Below are band gap and effective electron mass for 8 crystals that contain yttrium. The values come from PBE calculations run in SIESTA. Structures come from an earlier relaxation with PBEsol. With PBE, calculated band gaps tend to come out below measured values.

| crystal | structure | band gap (eV) | electron mass (mₑ) |
|---|---|---|---|
| RbYCdN2 | Ima2 | 0.4 | 0.28 |
| Y3Sc2InN6 | Pm | 0.5 | 0.25 |
| Y2GaInN4 | R3m | 1.1 | 0.32 |
| YIn3O6 | R3 | 2.0 | 0.26 |
| Y2GaInO6 | R3 | 2.9 | 0.35 |
| YSb5O12 | R-3m | 3.1 | 1.24 |
| LaYGa2O6 | P4/mmm | 3.1 | 0.54 |
| YScSi2O7 | C2/c | 4.5 | 2.70 |

The table shows a tendency: a larger effective electron mass goes mostly with a larger band gap. Against the trend, RbYCdN2 has a larger effective electron mass than Y3Sc2InN6, 0.28 mₑ against 0.25 mₑ, and a band gap that is smaller, 0.4 eV against 0.5 eV.